### Computed volume per atom and density of selected crystals that contain palladium

Calculations with SevenNet-0 in SevenNet supplied the volume per atom and density shown below for 11 crystals that contain palladium. The mean atomic mass is not a calculated result but follows directly from the formula.

```
crystal              volume per atom (Å³)  density (g/cm³)  mean atomic mass (u)
Ti2TaPd3Si3 (Amm2)                  15.07             8.33                    76
CoPd2PtSi4 (Pm)                     14.45             8.32                    72
Co2PdPt (Pmmm)                      13.48            12.92                   105
Al2Cu2Au3Pd2 (P3m1)                 15.32            11.86                   109
LaCdPd (P-62m)                      24.40             8.11                   119
NiCuPdSn (Pmmm)                     14.63             9.86                    87
In2CuAgPd4 (Pm)                     16.55            10.37                   103
CoPdSiGe (Pm)                       13.94             7.93                    67
AuPd2 (fluorite)                    19.82            11.44                   137
Ba2Pd4BiAs3 (I4mm)                  25.00             7.53                   113
LaPd2As2 (I4/mmm)                   19.97             8.34                   100
```

As a rule, though not without exceptions, the crystals whose volume per atom is larger also have the higher mean atomic mass. Compared with Co2PdPt, Ti2TaPd3Si3 has the larger volume per atom (15.07 Å³ against 13.48 Å³) and yet the lower mean atomic mass (76 u against 105 u). A further exception is found in LaPd2As2 and Al2Cu2Au3Pd2. Although the volume per atom of LaPd2As2 is larger, at 19.97 Å³ compared with 15.32 Å³, its mean atomic mass (100 u) is lower than that of Al2Cu2Au3Pd2 (109 u). Of the crystals listed, Ba2Pd4BiAs3 has the largest volume per atom, at 25.00 Å³, and Co2PdPt the smallest, at 13.48 Å³.